## Crystals of three elements: minimum optical phonon frequency, shear modulus and volume per atom

This data set lists the minimum optical phonon frequency, shear modulus and volume per atom of 10 crystals of three elements, all calculated with MACE-MPA-0 in MACE 0.3.16.

| crystal | structure | min. optical phonon at Γ (cm⁻¹) | shear modulus (GPa) | volume per atom (Å³) |
|---|---|---|---|---|
| Mn3CdTe4 | P-3m1 | 38 | 14.17 | 25.82 |
| Zn2TeSe | Pmn2_1 | 41 | 21.73 | 26.61 |
| ZrNbRu2 | P4/mmm | 92 | 37.16 | 16.90 |
| NiCu5Sn2 | Pmm2 | 86 | 39.52 | 14.11 |
| Ag3Ru3Mo2 | Amm2 | 31 | 47.47 | 15.68 |
| Ta3Nb3Pb2 | R32 | 62 | 57.26 | 19.06 |
| Al3Pt4Ir | P3m1 | 36 | 60.78 | 14.93 |
| ScTiO3 | R3c | 187 | 63.91 | 11.23 |
| ZrAl2O5 | Cmcm | -66 | 72.43 | 11.56 |
| HfNbO4 | P-42_1m | 75 | 72.89 | 12.58 |

The volume per atom and the shear modulus tend to run in opposite directions here: a larger volume per atom usually comes with a lower shear modulus. Ta3Nb3Pb2 and NiCu5Sn2 go against this tendency. The volume per atom of Ta3Nb3Pb2 (19.06 Å³) is larger than that of NiCu5Sn2 (14.11 Å³), yet its shear modulus (57.26 GPa) is higher than the shear modulus of NiCu5Sn2 (39.52 GPa). A further exception is HfNbO4 compared with ScTiO3: HfNbO4 has the larger volume per atom (12.58 Å³ against 11.23 Å³), yet its shear modulus of 72.89 GPa is higher than the 63.91 GPa found for ScTiO3. If the table is split into the 3 crystals that contain oxygen and the rest, the mean volume per atom is 11.79 Å³ for the first group and 19.02 Å³ for the second. The largest volume per atom in the table belongs to Zn2TeSe, at 26.61 Å³. The smallest belongs to ScTiO3, at 11.23 Å³. Where a phonon frequency is listed with a minus sign, the frequency is imaginary. A structure with such a mode is not stable in the form shown here.